### Crystals of space group R-3c: density, lattice parameter c and minimum direct gap

This table shows the density, lattice parameter c and minimum direct gap of 10 crystals of space group R-3c. None of the values is measured: all were calculated in SIESTA with PBEsol+D3.

```json
[
  {"crystal": "LaAlO3", "density (g/cm³)": 6.636, "c (Å)": 13.0201, "minimum direct gap (eV)": 3.82},
  {"crystal": "CdCO3", "density (g/cm³)": 5.111, "c (Å)": 15.7452, "minimum direct gap (eV)": 3.84},
  {"crystal": "Al2O3", "density (g/cm³)": 3.966, "c (Å)": 12.9603, "minimum direct gap (eV)": 6.03},
  {"crystal": "In2O3", "density (g/cm³)": 7.173, "c (Å)": 14.4748, "minimum direct gap (eV)": 1.07},
  {"crystal": "CaCO3", "density (g/cm³)": 2.771, "c (Å)": 16.7410, "minimum direct gap (eV)": 4.98},
  {"crystal": "BaCO3", "density (g/cm³)": 3.997, "c (Å)": 19.7063, "minimum direct gap (eV)": 4.46},
  {"crystal": "LaAlSe3", "density (g/cm³)": 5.705, "c (Å)": 15.8962, "minimum direct gap (eV)": 0.70},
  {"crystal": "LaAlS3", "density (g/cm³)": 4.345, "c (Å)": 15.2502, "minimum direct gap (eV)": 1.26},
  {"crystal": "MgCO3", "density (g/cm³)": 3.035, "c (Å)": 14.7286, "minimum direct gap (eV)": 5.50},
  {"crystal": "SrCO3", "density (g/cm³)": 3.487, "c (Å)": 18.2320, "minimum direct gap (eV)": 4.94}
]
```

Crystals with a higher density tend to have a smaller minimum direct gap. An exception is Al2O3. Its density (3.966 g/cm³) is higher than that of CaCO3 (2.771 g/cm³), while its minimum direct gap (6.03 eV) is larger than that of CaCO3 (4.98 eV).